Data: density and mean nearest-neighbour distance of crystals of space group Pnma

Calculated density and mean nearest-neighbour distance of 13 crystals of space group Pnma are given below. Method: r2SCAN. Program: GPAW 26.7.0. Mean atomic mass: from the formula, not from the calculations.

| crystal | density (g/cm³) | mean nearest-neighbour distance (Å) | mean atomic mass (u) |
|---|---|---|---|
| CoB | 7.6 | 1.954 | 34.87 |
| CaMnO3 | 4.6 | 1.988 | 28.60 |
| RuAs | 9.6 | 2.450 | 88.00 |
| LuYO3 | 7.7 | 2.193 | 62.37 |
| MgH2 | 1.8 | 1.983 | 8.77 |
| TiNiGe | 7.2 | 2.436 | 59.73 |
| HfPdSi | 10.8 | 2.567 | 104.33 |
| CoP | 6.6 | 2.185 | 44.95 |
| ZrSi | 5.6 | 2.602 | 59.65 |
| GaAu | 12.4 | 2.611 | 133.35 |
| ZnGeO3 | 6.7 | 1.916 | 37.20 |
| Cu2Ge | 8.4 | 2.568 | 66.57 |
| FeSb2S4 | 5.0 | 2.364 | 61.09 |

The table shows a tendency toward a higher mean atomic mass in crystals with a larger mean nearest-neighbour distance. The tendency does not hold for ZrSi and RuAs. Although the mean nearest-neighbour distance of ZrSi (2.602 Å) is larger than that of RuAs (2.450 Å), its mean atomic mass (59.65 u) is lower than that of RuAs (88.00 u). Compared with ZnGeO3, CaMnO3 too has the larger mean nearest-neighbour distance (1.988 Å against 1.916 Å) but a mean atomic mass that is lower (28.60 u against 37.20 u).